# Properties of single layers: ionisation energy, electron affinity and minimum direct gap

For 9 single layers, the ionisation energy, electron affinity and minimum direct gap were computed with r2SCAN+D3(BJ) using GPAW 26.7.0, and the results are given in the table. The calculations start from structures previously relaxed with PBE+D3(BJ).

```
crystal  ionisation energy (eV)  electron affinity (eV)  minimum direct gap (eV)
MgI2                       6.68                     2.4                      4.8
CdCl2                      8.38                     3.8                      4.6
PbI2                       6.60                     3.6                      3.3
CdI2                       6.61                     3.7                      3.1
InS                        6.70                     4.4                      2.4
InSe                       6.30                     4.3                      2.1
InTe                       5.72                     3.8                      2.1
LiAuI4                     6.36                     5.4                      1.1
P                          5.09                     4.2                      0.9
```

Crystals with a larger minimum direct gap generally have a higher ionisation energy as well. Compared with InS, PbI2 has a larger minimum direct gap (3.3 eV versus 2.4 eV) but a lower ionisation energy (6.60 eV versus 6.70 eV), contrary to the general pattern. The highest ionisation energy belongs to CdCl2 (8.38 eV), the lowest to P (5.09 eV).